Change in volume per atom and gap between filled and empty levels of mercury-doped crystals

I ran HSE06 calculations in the unnamed code for 15 mercury-doped crystals, and the table collects the resulting change in volume per atom and gap between filled and empty levels.

| crystal | crystal structure | defect | change in volume (%) | gap between filled and empty levels (eV) |
|---|---|---|---|---|
| Li2O | antifluorite | Hg-doped, cell of 48 atoms | 6.59 | 1.3 |
| Al2O3 | Pbcn | Hg-doped, cell of 40 atoms | 3.74 | 1.3 |
| ZnTe | P6_422 | Hg-doped, cell of 24 atoms | 1.63 | 1.1 |
| ZnAg2I4 | Pmn2_1 | Hg-doped, cell of 28 atoms | 1.36 | 2.8 |
| ZnS | P6_3mc | Hg-doped, cell of 48 atoms | 1.12 | 3.0 |
| Ga4CdBi4S | Cm | Hg-doped, cell of 30 atoms | 1.06 | 0.0 |
| Mg2ZnSe2S | Cmc2_1 | Hg-doped, cell of 48 atoms | 1.05 | 3.3 |
| ZnSe | zinc blende | Hg-doped, cell of 54 atoms | 0.92 | 2.2 |
| GaAgTe2 | I-42d | Hg-doped, cell of 32 atoms | 0.89 | 0.0 |
| Ag2SiTe3 | Cmc2_1 | Hg-doped, cell of 36 atoms | 0.85 | 0.0 |
| CdS | wurtzite | Hg-doped, cell of 36 atoms | 0.10 | 2.1 |
| CdSe | wurtzite | Hg-doped, cell of 36 atoms | 0.10 | 1.4 |
| Zn4CdTe4Se | Imm2 | Hg-doped, cell of 50 atoms | 0.02 | 1.8 |
| InAs | zinc blende | Hg-doped, cell of 32 atoms | −0.08 | 0.0 |
| CdP2 | Pna2_1 | Hg-doped, cell of 24 atoms | −0.23 | 2.1 |

In this table there is no clear relation between the gap between filled and empty levels and the change in volume per atom.